Gap between filled and empty levels and maximum atomic spin moment for a set of point defects in crystals that contain silicon

For 8 point defects in crystals that contain silicon, the table gives gap between filled and empty levels and maximum atomic spin moment as calculated with r2SCAN in GPAW.

```
crystal    crystal structure                                              defect  gap between filled and empty levels (eV)  max. spin moment of an atom (μB)
HfSiC2                   R3m  7.14% P, +2.25% biaxial strain in the (0001) plane                                     0.112                               0.1
Hf2SiGeO8                I-4                          In-doped, cell of 24 atoms                                     0.000                               0.1
Si2N2O                Cmc2_1                          Al-doped, cell of 30 atoms                                     0.000                               0.1
Al2SiO5                 Pnma                          Cd-doped, cell of 32 atoms                                     0.041                               0.2
NaSi2N3               Cmc2_1           N vacancy (5-fold site), cell of 35 atoms                                     1.269                               0.2
Si3GeO8                 Cmmm          Si vacancy (site 1 of 2), cell of 23 atoms                                     0.000                               0.4
SiGeO4                  Pnc2                        Si vacancy, cell of 23 atoms                                     0.341                               0.4
SiC                 wurtzite                          Fe-doped, cell of 36 atoms                                     0.000                               3.3
```

For the 5 crystals that contain oxygen, the mean gap between filled and empty levels is 0.076 eV. For the rest it is 0.460 eV. No clear link between gap between filled and empty levels and maximum atomic spin moment appears in these data.